## Crystals with the zinc-blende structure: elastic constant C12 and isotopically pure lattice thermal conductivity at 300 K

For 14 crystals with the zinc-blende structure, the elastic constant C12 and isotopically pure lattice thermal conductivity at 300 K were computed at the PET-OMAD-S level with UPET 0.3.1. The table gives the results.

```
crystal  C12 (GPa)  lattice thermal conductivity at 300 K, single isotopes (W/(m K))
BN           191.6                                                           1590.28
BP            89.0                                                            497.16
BeO          149.5                                                            398.70
AlN          149.8                                                            310.19
SnC           92.6                                                            240.80
BeS           63.3                                                            226.11
SiGe          54.4                                                            154.96
TiC          140.9                                                             83.59
AlAs          51.3                                                             63.84
HfC          139.3                                                             33.42
GaSb          36.6                                                             28.84
InAs          43.0                                                             21.46
CdSe          45.7                                                              9.42
CdTe          35.4                                                              7.08
```

Crystals with a higher isotopically pure lattice thermal conductivity at 300 K mostly have a higher elastic constant C12 as well. BP and TiC go against this tendency. BP has the higher isotopically pure lattice thermal conductivity at 300 K (497.16 W/(m K) against 83.59 W/(m K)), yet its elastic constant C12, 89.0 GPa, is lower than that of TiC, 140.9 GPa. At the top of the isotopically pure lattice thermal conductivity at 300 K range stands BN with 1590.28 W/(m K). At the bottom stands CdTe with 7.08 W/(m K).